Below are bulk modulus, minimum optical phonon frequency, maximum zone-centre phonon frequency without LO shift and Young's modulus of 19 crystals of space group Immm. We calculated them with MACE at the MACE-MPA-0 level.

```
crystal,bulk modulus (GPa),min. optical phonon at Γ (cm⁻¹),"max. phonon at Γ, no LO shift (cm⁻¹)",Young's modulus (GPa)
Ba3LaBi2,23.06,36.3,83.62,34.83
Sr2Hf2SiCl5,46.35,-40.7,380.17,43.07
Cd5SeS4,67.28,33.2,234.35,77.77
Ga3RuC4,110.12,-73.2,899.48,107.94
Co2Cu3,146.34,101.4,230.52,167.39
Ni2Cu3,149.00,98.6,236.74,157.62
NiIr2Si6,174.46,75.9,354.20,99.51
Ni3Pd2,180.30,104.2,226.41,166.02
Y2Sc5N7,184.49,113.4,608.21,345.04
Ni5Pd2,189.85,78.2,235.09,205.22
Zr3HfO8,199.36,65.7,728.76,234.64
CrReO4,207.96,121.5,817.17,229.52
Ta3WSi8,215.26,107.8,368.31,340.29
Sc2AlN3,218.94,108.4,601.90,353.03
TiSi2SnO8,225.91,128.3,842.89,338.19
WMo3Si8,262.06,138.6,393.83,442.63
ReB4,295.17,187.1,706.46,467.56
Ta2VC3,330.23,101.1,664.49,473.44
HfTa2C3,351.06,109.9,659.15,568.73
```

The highest Young's modulus in the table belongs to HfTa2C3, at 568.73 GPa. The lowest belongs to Ba3LaBi2, at 34.83 GPa. Crystals with a higher Young's modulus mostly have a higher bulk modulus as well. Y2Sc5N7 breaks the pattern when set beside CrReO4. Its Young's modulus is higher (345.04 GPa against 229.52 GPa). Its bulk modulus, however, is lower (184.49 GPa against 207.96 GPa). Among the entries, 3 contain tantalum. Their Young's modulus averages 460.82 GPa, while the other crystals average 216.87 GPa. In this table, imaginary phonon frequencies are listed as negative numbers. Any such entry shows that the structure is unstable as given.